This table lists the gap between filled and empty levels and maximum atomic spin moment of 10 point defects in crystals that contain magnesium. All values were calculated with HSE06 in VASP. Keep in mind where the structures come from. They were relaxed earlier with r2SCAN.

```
crystal	crystal structure	defect	gap between filled and empty levels (eV)	max. spin moment of an atom (μB)
Mg4NiO5	C2/m	Fe-doped, cell of 50 atoms	3.308	3.642
Mg3ZnO4	P2/m	Cu-doped, cell of 32 atoms	3.128	0.729
Mg3Zn2CdO6	P31m	Cu-doped, cell of 36 atoms	2.698	0.791
MgO	wurtzite	2.78% N	2.614	0.535
Mg6NiO8	Fm-3m	Li interstitial, cell of 61 atoms	2.176	0.871
MgSiO3	C2/c	Sb-doped, cell of 60 atoms	1.886	0.360
MgGeP2	I-42d	Sn-doped, cell of 32 atoms	0.878	0.323
MgAl2O4	spinel	P-doped, cell of 56 atoms	0.782	0.328
MgZnO2	Pm	Mg vacancy (site 3 of 3), cell of 23 atoms	0.517	0.541
Mg2SiO4	spinel	As-doped, cell of 28 atoms	0.000	0.414
```

Now compare maximum atomic spin moment and gap between filled and empty levels. Crystals with a larger maximum atomic spin moment mostly have a larger gap between filled and empty levels as well. This is a tendency, not a strict rule. Not every pair follows the trend. For the Mg vacancy in MgZnO2 the maximum atomic spin moment is 0.541 μB and the gap between filled and empty levels is 0.517 eV. For Sb-doped MgSiO3 they are 0.360 μB and 1.886 eV. So the Mg vacancy in MgZnO2 has the larger maximum atomic spin moment, but its gap between filled and empty levels is smaller.